### Crystals of space group P4/mmm and their calculated bulk modulus, shear modulus and longitudinal speed of sound

This table covers 8 crystals of space group P4/mmm. For each crystal it gives the bulk modulus, shear modulus and longitudinal speed of sound. The values come from calculations with PBEsol, run in VASP.

| crystal | bulk modulus (GPa) | shear modulus (GPa) | longitudinal speed of sound (km/s) |
|---|---|---|---|
| InTlI2 | 23 | 9.4 | 2.291 |
| KAgCl2 | 32 | 11.4 | 3.584 |
| CdPbS2 | 67 | 31.2 | 3.946 |
| HfTeF2 | 89 | 41.1 | 4.808 |
| NaCuO | 65 | 37.6 | 5.340 |
| Al5RhW2 | 173 | 76.2 | 5.678 |
| ZnAlRh2 | 209 | 104.5 | 6.072 |
| Ti2Al5Co | 125 | 81.4 | 7.516 |

In most cases, the crystal with the higher shear modulus also has the higher longitudinal speed of sound. Compare HfTeF2 with NaCuO. The shear modulus is higher for HfTeF2 (41.1 GPa against 37.6 GPa). The longitudinal speed of sound is lower for HfTeF2 (4.808 km/s against 5.340 km/s). This runs against the tendency. No crystal in the table has a longitudinal speed of sound above that of Ti2Al5Co, which is 7.516 km/s. None has a longitudinal speed of sound below that of InTlI2, which is 2.291 km/s. The 3 crystals that contain aluminium have a mean longitudinal speed of sound of 6.422 km/s. The remaining crystals have a mean of 3.994 km/s.